## Computed maximum zone-centre phonon frequency without LO shift and elastic constant C12 across crystals that contain zinc

For 8 crystals that contain zinc, we calculated the maximum zone-centre phonon frequency without LO shift and elastic constant C12 with PET-OMat-S as implemented in UPET 0.3.1.

```
crystal,"max. phonon at Γ, no LO shift (cm⁻¹)",C12 (GPa)
MgZn2Hg (Heusler),181.28,65
Mg2ZnCdO4 (P3m1),604.33,80
Zn5Te2S3 (I-4m2),291.44,24
Zn2HgS3 (I-4m2),295.88,29
ZnAl4As4Se (R3m),379.87,38
MnZnBe4 (F-43m),784.06,87
Li2NbZnO4 (P-6m2),723.47,128
Zn5Cd2Te6S (R3m),288.17,28
```

In most cases, the crystals with the higher elastic constant C12 also have the higher maximum zone-centre phonon frequency without LO shift. The tendency does not hold for MgZn2Hg and Zn5Te2S3. Although MgZn2Hg has a higher elastic constant C12, 65 GPa compared with 24 GPa, its maximum zone-centre phonon frequency without LO shift of 181.28 cm⁻¹ is lower than the 291.44 cm⁻¹ of Zn5Te2S3. For the 3 crystals that contain sulfur, the mean maximum zone-centre phonon frequency without LO shift is 291.83 cm⁻¹. The remaining crystals average 534.60 cm⁻¹.